Table of Poisson's ratio and formation energy for crystals that contain tin

The table below lists Poisson's ratio and formation energy for 14 crystals that contain tin. All values were calculated with PBE in the unnamed code.

```
crystal            Poisson's ratio  formation energy (eV/atom)
Li7Sn2 (Cmmm)                 0.16                     -0.3821
RbKSn2O3 (R-3m)               0.18                     -1.4183
GeSn3F8 (C2)                  0.19                     -2.2247
Ge3SnF8 (C2)                  0.19                     -2.1413
Ge7Sn (P-43m)                 0.21                      0.0285
SnTe (rock salt)              0.22                     -0.2895
SrHf2SnO6 (Pmm2)              0.30                     -2.8787
NaLiSn4As4 (P2/m)             0.31                     -0.2470
MgGeSn2O6 (R3)                0.33                     -1.6289
Cu3Au5Sn8 (C2/m)              0.35                     -0.1342
HfSnO4 (C2/m)                 0.37                     -2.5022
Zn2SiSnO6 (R3)                0.37                     -1.7590
Fe3Sn (Fm-3m)                 0.38                      0.0921
LiNi2Sn (Heusler)             0.39                     -0.2641
```

The highest Poisson's ratio belongs to LiNi2Sn, with 0.39. The lowest belongs to Li7Sn2, with 0.16. There is no clear link between formation energy and Poisson's ratio among these crystals.